The table lists the transverse speed of sound and elastic constant C44 of 11 crystals of space group P-6, which we calculate with PET-OMAD-S in UPET. The column of mean atomic masses needs no calculation, since the formula fixes it.

| crystal | transverse speed of sound (km/s) | C44 (GPa) | mean atomic mass (u) |
|---|---|---|---|
| Ta4NbVN6 | 3.8 | 193 | 79 |
| Zr2Pd12Si3Ge | 2.0 | 48 | 90 |
| TaVN2 | 3.9 | 177 | 65 |
| ZrPd4Si | 2.0 | 47 | 91 |
| Pt6SiGeSn | 1.2 | 42 | 154 |
| Ta3V2WC6 | 3.3 | 129 | 75 |
| ZrTaN2 | 3.8 | 165 | 75 |
| ZrPd12Si3Ge2 | 1.7 | 74 | 89 |
| Ta3VW2C6 | 3.3 | 146 | 86 |
| Ge3Sn3N8 | 3.0 | 48 | 49 |
| V3B3N8 | 4.2 | 55 | 21 |

The transverse speed of sound is highest for V3B3N8, at 4.2 km/s, and lowest for Pt6SiGeSn, at 1.2 km/s. Crystals with a higher mean atomic mass mostly have a lower transverse speed of sound. Ta4NbVN6 and Ge3Sn3N8 go against this tendency. The mean atomic mass of Ta4NbVN6 is higher (79 u against 49 u), yet its transverse speed of sound is higher (3.8 km/s against 3.0 km/s). Averaged over the 4 crystals that contain silicon, the transverse speed of sound is 1.7 km/s, against 3.6 km/s for the remaining crystals.